Calculated lattice parameter c, density, lattice parameter b and volume per atom of crystals of space group Pnma

We report calculated lattice parameter c, density, lattice parameter b and volume per atom for 6 crystals of space group Pnma. Calculations used OFR2 in VASP 6.6.1.

| crystal | c (Å) | density (g/cm³) | b (Å) | volume per atom (Å³) |
|---|---|---|---|---|
| NiSi | 5.5827 | 6.07 | 3.31 | 11.9 |
| CoSi | 5.9557 | 6.39 | 2.90 | 11.3 |
| ZrTe | 6.9418 | 7.53 | 3.77 | 24.1 |
| NiGe | 5.7734 | 8.29 | 3.44 | 13.2 |
| RuGe | 6.4358 | 9.88 | 3.06 | 14.6 |
| PtSi | 5.9378 | 12.37 | 3.61 | 15.0 |

- A larger volume per atom is mostly accompanied by a larger lattice parameter b.
- Compared with NiSi, RuGe has a larger volume per atom (14.6 Å³ against 11.9 Å³), while its lattice parameter b is smaller (3.06 Å against 3.31 Å).
- Among the listed crystals, lattice parameter b is largest for ZrTe (3.77 Å) and smallest for CoSi (2.90 Å).